The Young's modulus and mean nearest-neighbour distance of crystals that contain cobalt

This table lists the Young's modulus and mean nearest-neighbour distance of 8 crystals that contain cobalt. All values were calculated with LDA in GPAW.

```
crystal,structure,Young's modulus (GPa),mean nearest-neighbour distance (Å)
TiCoBi,half-Heusler,168.9,2.55
TiCoAs,half-Heusler,260.4,2.38
TiCoP,half-Heusler,296.1,2.32
Al2Co,antifluorite,146.1,2.41
AlCo3,Cu3Au type,254.7,2.45
CoBi,NiAs type,172.3,2.61
Al4CoOs3,Im-3m,313.8,2.55
Al2CoIr,P4/mmm,323.5,2.48
```

Look at the Young's modulus and mean nearest-neighbour distance columns side by side. No clear trend appears in this set. For CoBi the mean nearest-neighbour distance is 2.61 Å. No crystal in the table goes above that. For TiCoP it is 2.32 Å, and none goes below.